**Values of c-axis product of resistivity and mean free path and density of states near the Fermi level calculated for crystals that contain gold**

The table lists the calculated c-axis product of resistivity and mean free path and density of states near the Fermi level of 10 crystals that contain gold. All values were obtained with r2SCAN in the unnamed plane-wave code.

\begin{tabular}{lrrr}
\hline
crystal & structure & c-axis product of resistivity and mean free path (×10⁻¹⁶ Ω m²) & DOS within 0.2 eV of the Fermi level (states/eV per atom) \\
\hline
CuAuPd2Sn & P3m1 & 11.928 & 0.42 \\
InNiAu2 & P4/mmm & 9.862 & 0.53 \\
HfAu2 & I4/mmm & 29.294 & 0.47 \\
Ni3AuSn2 & P6/mmm & 9.463 & 0.56 \\
Ag3Au & I4/mmm & 9.241 & 0.26 \\
MgAuSn & P6\_3mc & 15.560 & 0.33 \\
YAuSn & P6\_3mc & 157.312 & 0.11 \\
TaAu2 & I4/mmm & 12.837 & 0.60 \\
Cu2AuSn & P3m1 & 8.749 & 0.35 \\
VAu & P4/nmm & 25.272 & 0.61 \\
\hline
\end{tabular}

The c-axis product of resistivity and mean free path is largest for YAuSn (157.312 ×10⁻¹⁶ Ω m²) and smallest for Cu2AuSn (8.749 ×10⁻¹⁶ Ω m²). A systematic dependence of the c-axis product of resistivity and mean free path on the density of states near the Fermi level cannot be identified from these data.